# Results for films that contain germanium: band gap, ionisation energy and electron affinity

This table holds calculated band gap, ionisation energy and electron affinity for 7 films that contain germanium. The calculations used LDA and were run in VASP. For the structures, I used the result of a relaxation with PBEsol done before these runs.

| crystal | crystal structure | film | band gap (eV) | ionisation energy (eV) | electron affinity (eV) |
|---|---|---|---|---|---|
| SiGe(11-20) | P3m1 | 7.9 Å, H-capped | 1.1 | 4.70 | 3.570 |
| GeSn(100) | Pmma | 4.3 Å, H-capped | 1.3 | 4.99 | 3.646 |
| GeSe(11-20) | R3m | 21.5 Å | 0.4 | 4.88 | 4.481 |
| GeSe2(110) | I-42d | 12.2 Å | 1.4 | 6.24 | 4.860 |
| Si2GeC(010) | Cm | 6.8 Å | 0.3 | 5.21 | 4.902 |
| SiGeO4(100) | P-42_1m | 4.3 Å | 3.0 | 8.98 | 5.947 |
| GeO2(100) | rutile | 11.1 Å | 2.0 | 8.69 | 6.729 |

Of the crystals in the table, GeO2(100) has the largest electron affinity, at 6.729 eV, and SiGe(11-20) has the smallest electron affinity, at 3.570 eV. The electron affinity and the ionisation energy tend to move together in this set: crystals with a larger electron affinity usually have a higher ionisation energy. The tendency does not hold for GeSe(11-20) and GeSn(100). With 4.481 eV against 3.646 eV, GeSe(11-20) has the larger electron affinity, but its ionisation energy, 4.88 eV, is lower than that of GeSn(100), 4.99 eV.